The table below lists the surface energy and mean nearest-neighbour distance of 15 films that contain oxygen, all calculated with MACE-MPA-0 in MACE 0.3.16.

```
crystal         crystal structure    film  surface energy (J/m²)  mean nearest-neighbour distance (Å)
SiO2(010)                      Cc   4.4 Å                  0.570                               1.6434
TiSiO4(100)                  Cmmm   6.2 Å                  0.384                               1.7615
CuO(101)                 P4_2/mmc  10.3 Å                  0.540                               1.8975
Bi2TeO2(101)               I4/mmm   7.6 Å                  0.393                               2.3862
HfSiO4(110)                 F-43m  11.7 Å                  1.427                               1.6784
LiPbIO(010)                  C2/m   8.1 Å                  0.225                               2.1612
TiSnO4(100)                 I-4m2   3.8 Å                  0.532                               1.9201
ZrTiO4(100)                  Pmma   5.8 Å                  0.627                               1.9433
NaLaNi2O4(010)               Amm2   9.1 Å                  0.686                               2.0037
TiO(10-10)                  P-62m  11.4 Å                  1.139                               2.0014
BaSeO4(100)                  Pnma  13.7 Å                  0.576                               1.8484
NbAlO4(010)                  Pbcn  11.3 Å                  0.868                               1.8496
LiOsO3(11-20)                R-3c   5.1 Å                  1.179                               1.8801
CaSnO3(11-20)                 R-3   8.3 Å                  1.156                               2.1029
MgZn2O3(001)                 Immm  13.5 Å                  1.396                               2.1087
```

There is no obvious tendency linking surface energy and mean nearest-neighbour distance among these crystals. If we sort by surface energy, HfSiO4(110) comes out on top with 1.427 J/m² and LiPbIO(010) ends up last with 0.225 J/m².